Table of density and formation energy for crystals that contain cadmium

Using VASP 6.6.1 with r2SCAN, we calculated the density and formation energy of 10 crystals that contain cadmium. Here are the numbers.

```
crystal     structure  density (g/cm³)  formation energy (eV/atom)
InCdCuO3         P3m1            7.599                       −1.11
CdPbO3           R-3c            8.370                       −0.94
TiCdN2           P3m1            6.421                       −0.77
Cd4TeSe2S          Cm            5.397                       −0.69
Cd5HgTe3S3       P3m1            5.674                       −0.54
CdSnSe2          R-3m            6.402                       −0.52
Y4CdAgHg2        R-3m            8.075                       −0.50
Cd4SnTe5         R-3m            6.950                       −0.38
CdP4         P4_12_12            3.805                       −0.13
Cd3Ag2Sn         C2/m            8.956                        0.05
```

Of all the crystals listed, Cd3Ag2Sn has the highest formation energy at 0.05 eV/atom, while InCdCuO3 has the lowest at −1.11 eV/atom. The density and the formation energy appear unrelated in this table, at least in any clear way. On average, the formation energy is −0.28 eV/atom for the 3 crystals that contain tin and −0.67 eV/atom for all others.